# Calculated distance to the site's neighbours, gap between filled and empty levels, substitution energy and maximum atomic spin moment of antimony-doped crystals

Here 9 antimony-doped crystals are set out with their distance to the site's neighbours, gap between filled and empty levels, substitution energy and maximum atomic spin moment. None of these figures is measured: each was computed with r2SCAN+D3(BJ) in the unnamed code.

| crystal | crystal structure | defect | mean distance to neighbours (Å) | gap between filled and empty levels (eV) | substitution energy (eV) | max. spin moment of an atom (μB) |
|---|---|---|---|---|---|---|
| KNaSe | half-Heusler | Sb-doped, cell of 24 atoms | 3.29 | 0.000 | 3.280 | 0.45 |
| MgRhF6 | R-3 | Sb-doped, cell of 32 atoms | 1.89 | 0.000 | -4.726 | 0.42 |
| Ga2TeS2 | I4_1md | Sb-doped, cell of 40 atoms | 2.62 | 1.143 | 1.277 | 0.37 |
| Sc2S3 | Fddd | Sb-doped, cell of 40 atoms | 2.90 | 0.260 | 3.955 | 0.37 |
| HfS3 | P2_1/m | Sb-doped, cell of 32 atoms | 2.87 | 0.288 | 3.996 | 0.32 |
| WMoTe2S2 | Cm | Sb-doped, cell of 36 atoms | 2.78 | 0.000 | 4.686 | 0.25 |
| Sn4Se7S | P3m1 | Sb-doped, cell of 36 atoms | 2.90 | 0.230 | 1.924 | 0.20 |
| SiS2 | P2_1/c | Sb-doped, cell of 36 atoms | 2.48 | 0.651 | 2.671 | 0.20 |
| CdCu2SiS4 | Pmn2_1 | Sb-doped, cell of 32 atoms | 2.50 | 0.197 | 2.756 | 0.18 |

Knowing the maximum atomic spin moment of a crystal in this table tells us little about its gap between filled and empty levels.